Density and volume per atom for crystals of space group Imm2

The table below gives the density and volume per atom of 12 crystals of space group Imm2, which I calculated with LDA in the unnamed code. The mean atomic mass needs no calculation. I derived it from the formula of each crystal.

\begin{tabular}{lrrr}
\hline
crystal & mean atomic mass (u) & density (g/cm³) & volume per atom (Å³) \\
\hline
ZrSiGe2O8 & 32.7 & 5.664 & 9.591 \\
TiV2RuO8 & 31.6 & 5.392 & 9.722 \\
TiNbV2O8 & 30.9 & 5.084 & 10.089 \\
FeCoNi & 57.8 & 9.385 & 10.231 \\
YSc2Al2N5 & 30.3 & 4.753 & 10.579 \\
YSc2Ga2N5 & 38.8 & 5.874 & 10.977 \\
VNiCu & 57.7 & 8.721 & 10.992 \\
CuRhF8 & 31.8 & 4.617 & 11.452 \\
BaCaRu2O6 & 47.6 & 6.812 & 11.592 \\
BaRu2PbO6 & 64.3 & 8.882 & 12.015 \\
YSc2In2N5 & 47.8 & 6.586 & 12.064 \\
Ta2AsP & 116.9 & 12.199 & 15.919 \\
\hline
\end{tabular}

As a rule, a higher density goes with a higher mean atomic mass in this table, with some exceptions. TiNbV2O8 and CuRhF8 go against this: TiNbV2O8 has the higher density of the two (5.084 g/cm³ against 4.617 g/cm³), yet its mean atomic mass is lower (30.9 u against 31.8 u). CuRhF8 is less dense than TiNbV2O8 even though its atoms are heavier. The reason is that they take up more room, with a volume per atom of 11.452 Å³ against 10.089 Å³, and density is the mean atomic mass divided by the volume per atom. At the top end of density is Ta2AsP with 12.199 g/cm³. At the bottom end is CuRhF8 with 4.617 g/cm³. With LDA, calculated volumes usually come out slightly below the measured values, so the densities are slightly high. I cannot tell from these calculations whether every crystal listed can be made, and some are known only on paper.